# Calculated formation energy, net spin moment per atom and volume per atom for crystals of space group Cm that contain fluorine

This table covers formation energy, net spin moment per atom and volume per atom for 11 crystals of space group Cm that contain fluorine. The numbers come from calculations. They were run in VASP with PBE+U. One column is not computed: the mean atomic mass. It is taken from the formula.

```
crystal      mean atomic mass (u)  formation energy (eV/atom)  net moment per atom (μB)  volume per atom (Å³)
Rb2Co2O3F2                   41.6                       −1.93                      0.00                  19.0
Rb2Cr2O3F2                   40.1                       −2.27                      0.00                  19.6
BaSr3Co4F16                  39.2                       −3.28                      0.50                  14.7
V4Cd2O9F2                    35.9                       −2.30                      0.23                  12.4
Sr4Mg3CoF16                  32.8                       −3.84                      0.12                  14.0
Sr4Mg3NiF16                  32.8                       −3.84                      0.08                  13.9
Sr4Mg3FeF16                  32.6                       −3.87                      0.17                  14.2
BaCa3Mn4F16                  32.6                       −3.54                      0.00                  15.2
K2Co2O3F2                    31.3                       −1.94                      0.00                  17.3
Ti2MnCu2F14                  28.6                       −2.98                      0.26                  13.7
V5NiO9F3                     28.6                       −2.49                      0.44                  11.0
```

Compare the volume per atom with the net spin moment per atom. Crystals with a larger volume per atom mostly have a smaller net spin moment per atom. This is a tendency, not a rule. An exception is BaSr3Co4F16 compared with V4Cd2O9F2. Its volume per atom is larger: 14.7 Å³ versus 12.4 Å³. Its net spin moment per atom is larger: 0.50 μB versus 0.23 μB.